Using SevenNet-0+D3(BJ) as implemented in SevenNet 0.13.0, we obtain the transverse speed of sound, shear modulus and mean nearest-neighbour distance of 8 crystals that contain oxygen, shown in the table.

```
crystal    structure  transverse speed of sound (km/s)  shear modulus (GPa)  mean nearest-neighbour distance (Å)
SnSiO4            P2                             1.848                 13.5                                1.720
SnSiO4          R-3m                             3.098                 25.1                                1.737
Sc2TiSiO7         Cm                             3.970                 53.5                                1.783
Al2SnO4         Ama2                             2.839                 32.0                                1.819
Al4SnPbO8         Pm                             2.674                 33.5                                1.835
YNbO4           P2/c                             3.305                 59.9                                1.987
SrTi2PbO6      Fm-3m                             3.797                 95.9                                2.128
NaYSO           Pmm2                             1.790                  9.5                                2.341
```

Of all crystals listed, SrTi2PbO6 shows the highest shear modulus, at 95.9 GPa, while NaYSO shows the lowest, at 9.5 GPa. The transverse speed of sound and the shear modulus follow a common tendency, with a higher transverse speed of sound generally going with a higher shear modulus. SnSiO4 (R-3m) departs from this trend: its transverse speed of sound is higher than that of Al4SnPbO8 (3.098 km/s against 2.674 km/s), yet its shear modulus is lower (25.1 GPa against 33.5 GPa). Crystals that contain tin, 4 in number, reach a mean shear modulus of 26.0 GPa, while the others reach 54.7 GPa.